## A look at minimum direct gaps in crystals of space group R-3m

For 8 crystals of space group R-3m, the minimum direct gaps listed here come from calculations with optB88-vdW, carried out in CP2K 2026.2. The structures themselves were not optimized in this step but had already been relaxed with PBE. Unlike the other columns, the mean atomic mass needs no calculation of this kind, since it comes straight from the formula.

```
crystal,minimum direct gap (eV),mean atomic mass (u)
Pb2SeS,0.4,131.4
NaYS2,3.2,44.0
B6P,2.6,13.7
Sc3InN4,1.7,38.2
YSc2Al2N5,1.5,30.3
YSc2Ga2N5,1.6,38.8
YSc2In2N5,1.9,47.8
Sc2Ga2InN5,1.4,41.4
```

In this set of crystals, the minimum direct gap does not appear to depend in any clear way on the mean atomic mass. Calculations of this kind cannot tell whether all of these crystals can actually be made, and some of them exist only on paper.